## Computed values of volumes per atom for crystals of space group P4/nmm

The following table contains calculated volumes per atom for 15 crystals of space group P4/nmm. The calculations used MACE-MPA-0 as implemented in MACE 0.3.16. The column of mean atomic mass depends only on the formula of each crystal, not on the calculations.

```
crystal     mean atomic mass (u)  volume per atom (Å³)
LaMgScO4                      39                12.535
ZrGeSb                        95                20.947
HfSiTe                       111                21.917
TiNi                          53                13.629
KCdSb                         91                33.195
LaBeSbO                       71                19.782
BaCdPF                        75                23.311
NiPd2IrGe2                   102                15.131
Zr2CN                         52                12.705
KTiBiO4                       51                14.451
LuNiBC                        64                11.356
ZrGeTe                        97                21.609
NiCu                          61                11.455
Cu2Sb                         83                16.493
LaZnSbO                       86                21.451
```

KCdSb has the largest volume per atom in the table, 33.195 Å³. The smallest value, 11.356 Å³, belongs to LuNiBC. A larger volume per atom tends to accompany a higher mean atomic mass, though not in every case.

Contrary to this tendency, the mean atomic mass of BaCdPF (75 u) is lower than that of NiPd2IrGe2 (102 u), even though the volume per atom of BaCdPF (23.311 Å³) is larger than that of NiPd2IrGe2 (15.131 Å³). In addition, KTiBiO4 has a larger volume per atom than LuNiBC (14.451 Å³ and 11.356 Å³, respectively) but a lower mean atomic mass (51 u and 64 u, respectively), which constitutes a further exception. The 4 crystals that contain nickel have a mean volume per atom of 12.893 Å³, the others a mean of 19.854 Å³.